## Crystals that contain selenium and their computed minimum direct gap, mean nearest-neighbour distance and effective hole mass

This table covers 11 crystals that contain selenium. The columns give minimum direct gap, mean nearest-neighbour distance and effective hole mass, calculated with r2SCAN using VASP 6.6.1. No calculation was needed for the mean atomic mass. The formula gives it.

```
crystal             minimum direct gap (eV)  mean atomic mass (u)  mean nearest-neighbour distance (Å)  hole mass (mₑ)
CdCu2GeSe2S2 (C2)                      0.45                  66.8                               2.3360           0.274
Zn6TeSe3S2 (Pm)                        1.47                  68.4                               2.3985           0.324
MgCd5SeS5 (Cm)                         1.74                  68.8                               2.5248           0.493
MgCd7Se2S6 (P3m1)                      1.28                  72.6                               2.5439           0.444
Zn2Cd4Se3S3 (P3m1)                     1.23                  76.1                               2.4852           0.379
Cd4TeSe2S (Cm)                         0.89                  95.9                               2.6291           0.276
Ge4PbTe2Se3 (R3m)                      0.79                  99.0                               2.7684           0.280
In2BiSe4 (P4/nnc)                      2.05                 107.8                               2.6647           1.476
Zn2Cd4Te5Se (Pmm2)                     1.14                 108.1                               2.7099           0.218
TlBiSe2 (R-3m)                         0.46                 142.8                               3.0468           0.170
Pb4Te2SeS (P4/mmm)                     0.32                 149.4                               3.1650           0.107
```

Crystals with a larger mean nearest-neighbour distance mostly have a higher mean atomic mass as well. One exception involves MgCd5SeS5 and Zn2Cd4Se3S3. Of the two, MgCd5SeS5 has the larger mean nearest-neighbour distance, 2.5248 Å to 2.4852 Å. Its mean atomic mass, at 68.8 u, is lower than the 76.1 u of Zn2Cd4Se3S3. For the mean nearest-neighbour distance, CdCu2GeSe2S2 marks the low end of the table and Pb4Te2SeS the high end. Whether all of these crystals can be made is not shown by the calculations. Some exist only on paper.